Listed below are 14 sulfur vacancies together with their defect formation energy and gap between filled and empty levels. These values were obtained from rVV10 calculations in the unnamed plane-wave code.

```
crystal      crystal structure                                               defect  defect formation energy (eV)  gap between filled and empty levels (eV)
ZrHf3S8                  P-3m1            S vacancy (site 3 of 4), cell of 35 atoms                         4.088                                      0.00
Al4TeSeS2                 P3m1            S vacancy (site 2 of 2), cell of 71 atoms                         4.064                                      0.36
Mo2Te3S                   P3m1                          S vacancy, cell of 23 atoms                         3.477                                      0.00
WMoSe3S                   P3m1                          S vacancy, cell of 23 atoms                         3.355                                      0.06
Al3Ga5Se4S4               P3m1            S vacancy (site 2 of 4), cell of 47 atoms                         3.147                                      0.51
W2MoS6                      Cm            S vacancy (site 5 of 6), cell of 35 atoms                         3.108                                      0.48
Mo2SeS3                     Pm            S vacancy (site 1 of 3), cell of 35 atoms                         3.093                                      0.45
Mo2SBr2                   Cmcm            S vacancy (4-fold site), cell of 29 atoms                         3.084                                      1.12
WMoS4                    P-3m1            S vacancy (site 3 of 4), cell of 35 atoms                         3.007                                      0.15
GeSnSeS                     Pm  S vacancy (next to 1 Ge and 2 Sn), cell of 31 atoms                         2.384                                      0.44
GeSb2Te2S2                 R3m            S vacancy (6-fold site), cell of 27 atoms                         1.830                                      0.00
P2S7                       P-1            S vacancy (site 1 of 7), cell of 35 atoms                         1.231                                      1.30
NiPS3                     C2/m            S vacancy (site 2 of 2), cell of 29 atoms                         1.224                                      0.08
MnSbS3                     R-3                          S vacancy, cell of 29 atoms                         1.021                                      0.22
```

Comparing gap between filled and empty levels with defect formation energy across the table does not reveal a consistent trend.

The energies listed are for neutral defects, where atoms are exchanged with the pure elements.